### Crystals that contain tellurium: maximum atomic spin moments

Calculated values of maximum atomic spin moments follow for 15 crystals that contain tellurium. Method: HSE06. Program: VASP. All geometries come from a prior relaxation with rev-vdW-DF2. Note on the mass column: it is taken from the formula and was not calculated.

\begin{tabular}{lrrr}
\hline
crystal & structure & max. spin moment of an atom (μB) & mean atomic mass (u) \\
\hline
HfCrTe2S2 & P2/m & 3.06 & 91.63 \\
CrSiTe3 & R-3 & 3.43 & 92.58 \\
Cr2SbTe2 & P6\_3/mmc & 3.32 & 96.19 \\
VTe2 & P6\_3mc & 1.81 & 102.05 \\
MnTe2 & CdI2 type & 3.89 & 103.38 \\
VGe2SbTe5 & P3m1 & 2.09 & 106.22 \\
NbCrTe4 & P2/m & 3.24 & 109.22 \\
VMoTe4 & P-6m2 & 1.44 & 109.55 \\
V2WMoTe8 & P-6m2 & 1.44 & 116.87 \\
VW3Te4Se4 & P3m1 & 1.34 & 119.06 \\
Mo2GePbTe6 & R3 & 2.33 & 123.73 \\
CrPtTe4 & P2/m & 3.24 & 126.25 \\
Re4Te6SeS & P3m1 & 1.17 & 135.12 \\
Re4Te7S & P3m1 & 1.17 & 139.17 \\
ReWTe4 & P-3m1 & 1.15 & 146.74 \\
\hline
\end{tabular}

The maximum atomic spin moment of MnTe2 is the largest in the set (3.89 μB). The maximum atomic spin moment of ReWTe4 is the smallest (1.15 μB). The trend is negative. Crystals whose mean atomic mass is higher usually show a smaller maximum atomic spin moment. Compare CrPtTe4 and VTe2. Mean atomic mass: 126.25 u and 102.05 u. Maximum atomic spin moment: 3.24 μB and 1.81 μB. So CrPtTe4 has the higher mean atomic mass but the larger maximum atomic spin moment. MnTe2 and HfCrTe2S2 are another exception. MnTe2 has the higher mean atomic mass (103.38 u against 91.63 u), but its maximum atomic spin moment is larger (3.89 μB against 3.06 μB). A similar mean atomic mass does not mean a similar maximum atomic spin moment. VTe2 and MnTe2 show 102.05 u and 103.38 u, but 1.81 μB and 3.89 μB.